### Calculated band gap, lattice parameter b and volume per atom of crystals of space group Pm

The table lists the band gap, lattice parameter b and volume per atom of 7 crystals of space group Pm, as calculated with rSCAN in GPAW. The mean atomic mass is not a calculated result. It follows directly from the chemical formula.

```
crystal       band gap (eV)  mean atomic mass (u)   b (Å)  volume per atom (Å³)
GaIn3SbP3             0.000                    79  4.1937                26.415
Ga4TeSeS2             1.491                    69  3.8441                26.172
Al2Ga2Sb2AsP          0.194                    68  4.1464                25.243
AlGa2InP4             1.586                    51  3.9313                21.714
Al2Ga2AsP3            1.631                    45  3.9081                21.079
Ni3PdSi4              0.000                    49  3.3824                12.683
AlGa2BN4              2.949                    29  3.0135                 9.786
```

In general, the mean atomic mass is lower where the band gap is larger. Not all crystals follow this pattern. For Ga4TeSeS2, the band gap is 1.491 eV and thus larger than the 0.000 eV of Ni3PdSi4, while the mean atomic mass of Ga4TeSeS2 (69 u) is higher than that of Ni3PdSi4 (49 u). Averaged over the 4 crystals that contain aluminium, the band gap is 1.590 eV. The remaining crystals average 0.497 eV.